Calculated band gaps of crystals of space group R-3

The 11 crystals of space group R-3 below are listed with their band gaps, computed by revTPSS in VASP. The atomic positions and cell shapes come from an earlier relaxation with PBEsol. The mean atomic mass is not a calculated result. It follows from the chemical formula.

| crystal | mean atomic mass (u) | band gap (eV) |
|---|---|---|
| Nd2AlGaO6 | 48 | 1.43 |
| Mo6SnS8 | 63 | 0.00 |
| CaMgC2O6 | 18 | 5.40 |
| Li2NbSbO6 | 32 | 2.98 |
| TaHO3 | 46 | 2.81 |
| Li2NbBiO6 | 41 | 1.60 |
| LaMg2SbO6 | 41 | 3.62 |
| FeCo6 | 58 | 0.00 |
| Li2NbVO6 | 25 | 1.33 |
| MgSnO3 | 38 | 2.84 |
| CoSnO3 | 45 | 0.20 |

Averaged over the 3 crystals that contain magnesium, the band gap is 3.95 eV. The average over the others is 1.29 eV. Crystals with a higher mean atomic mass tend to have a smaller band gap. The trend does not hold for LaMg2SbO6 relative to Li2NbVO6: mean atomic mass 41 u against 25 u, band gap 3.62 eV against 1.33 eV. The crystal with the higher mean atomic mass thus has the larger band gap.